Crystals that contain tin: minimum direct gaps

For 8 crystals that contain tin, the minimum direct gaps below were computed with HSE06@PBE using GPAW. Before these calculations, the structures were relaxed using r2SCAN+rVV10. Unlike the other columns, the mean atomic mass is fixed by the formula.

| crystal | structure | mean atomic mass (u) | minimum direct gap (eV) |
|---|---|---|---|
| SnPbSe2 | Amm2 | 121.0 | 0.91 |
| Sn2TeSe | P2_1/m | 111.0 | 0.96 |
| GeSn3Se4 | Pm | 93.1 | 1.41 |
| PtSn2Se3S3 | Cm | 85.1 | 1.81 |
| CdSnO2 | Pmn2_1 | 65.8 | 1.61 |
| TaSn2SbO6 | Pmm2 | 63.6 | 2.00 |
| GeSnPb2F8 | P4mm | 63.1 | 4.37 |
| SnPHO3 | Cc | 33.1 | 4.56 |

The minimum direct gap mostly falls as the mean atomic mass rises: a higher mean atomic mass tends to come with a smaller minimum direct gap. The trend fails for PtSn2Se3S3 against CdSnO2. With the higher mean atomic mass (85.1 u against 65.8 u), PtSn2Se3S3 has the larger minimum direct gap (1.81 eV against 1.61 eV).